## Crystals that contain rhenium: calculated density and mean nearest-neighbour distance

For 15 crystals that contain rhenium, we calculated the density and mean nearest-neighbour distance with CHGNet 0.3.0, using the chgnet package. The results are collected in the table below. The mean atomic mass needs no calculation, since it follows from the chemical formula alone.

| crystal | structure | mean atomic mass (u) | density (g/cm³) | mean nearest-neighbour distance (Å) |
|---|---|---|---|---|
| CrReO6 | P4/mmm | 42 | 5.3 | 1.86 |
| Y3ReB7 | Cmcm | 48 | 6.7 | 2.08 |
| Sr2CrReO6 | Fm-3m | 51 | 6.8 | 2.14 |
| Re2MoO9 | P4/mmm | 51 | 6.1 | 1.89 |
| Re2WMoO12 | P4mm | 53 | 6.2 | 1.89 |
| ReMoN2O2 | Pc | 57 | 8.9 | 2.00 |
| ReWO6 | Fm-3m | 58 | 6.9 | 1.90 |
| CsGaRe2O6 | P4/mmm | 67 | 8.3 | 2.00 |
| K2ReBr6 | Fm-3m | 83 | 4.1 | 2.80 |
| NbReSi | P-62m | 102 | 11.2 | 2.55 |
| Y2Re4SiGeC2 | Amm2 | 105 | 10.8 | 2.21 |
| VAlRe2 | F-43m | 113 | 13.1 | 2.65 |
| ScTaV2Re2 | Imm2 | 117 | 11.9 | 2.70 |
| Re3B | Cmcm | 142 | 18.7 | 2.23 |
| ReTe2 | Pa-3 | 147 | 10.3 | 2.69 |

Among these crystals, K2ReBr6 has the largest mean nearest-neighbour distance, 2.80 Å, and CrReO6 the smallest, 1.86 Å. A larger mean nearest-neighbour distance is mostly accompanied by a higher mean atomic mass in this set, though not in every case. K2ReBr6 runs against this trend. Its mean nearest-neighbour distance is larger than that of Re3B (2.80 Å against 2.23 Å), yet its mean atomic mass is lower (83 u against 142 u). It should be kept in mind that these calculations do not establish whether every crystal listed can be made. Some exist only on paper.